For 7 hafnium vacancies, the outward shift of the neighbours, maximum shift of a host atom and defect formation energy were computed with PBE, using VASP 6.6.1. The results are given in the table.

| crystal | crystal structure | defect | mean outward shift of neighbours (Å) | max. shift of a host atom (Å) | defect formation energy (eV) |
|---|---|---|---|---|---|
| ZrHf2TiO8 | C2/m | Hf vacancy, cell of 35 atoms | 0.164 | 0.4 | 16.43 |
| Zr2HfN3 | I4/mmm | Hf vacancy, cell of 29 atoms | 0.130 | 0.1 | 2.14 |
| HfO2 | P4_2/nmc | Hf vacancy, cell of 23 atoms | 0.112 | 0.2 | 16.14 |
| ZrHf3CN3 | I4mm | Hf vacancy (next to 2 C and 4 N), cell of 31 atoms | 0.092 | 0.1 | 3.88 |
| Sr2ZrHfO6 | P4/mbm | Hf vacancy, cell of 39 atoms | 0.080 | 0.2 | 16.71 |
| Hf3TiN4 | I4/mmm | Hf vacancy (site 1 of 2), cell of 31 atoms | 0.059 | 0.1 | 2.37 |
| SrHfO3 | cubic perovskite | Hf vacancy, cell of 39 atoms | 0.056 | 0.3 | 16.29 |

Of all the crystals listed, the Hf vacancy in Sr2ZrHfO6 has the highest defect formation energy, at 16.71 eV. The lowest value belongs to the Hf vacancy in Zr2HfN3, at 2.14 eV. The maximum shift of a host atom and the defect formation energy tend to go together in this table: a larger maximum shift of a host atom usually comes with a higher defect formation energy. Compare the Hf vacancy in SrHfO3 with the Hf vacancy in Sr2ZrHfO6. Although the Hf vacancy in SrHfO3 has the larger maximum shift of a host atom (0.3 Å versus 0.2 Å), its defect formation energy of 16.29 eV is lower than the 16.71 eV of the Hf vacancy in Sr2ZrHfO6. Of the crystals in the table, 4 contain oxygen. Their mean defect formation energy is 16.39 eV, while the others average 2.80 eV. All defects considered here are neutral. Their energies refer to exchange of atoms with the pure elements.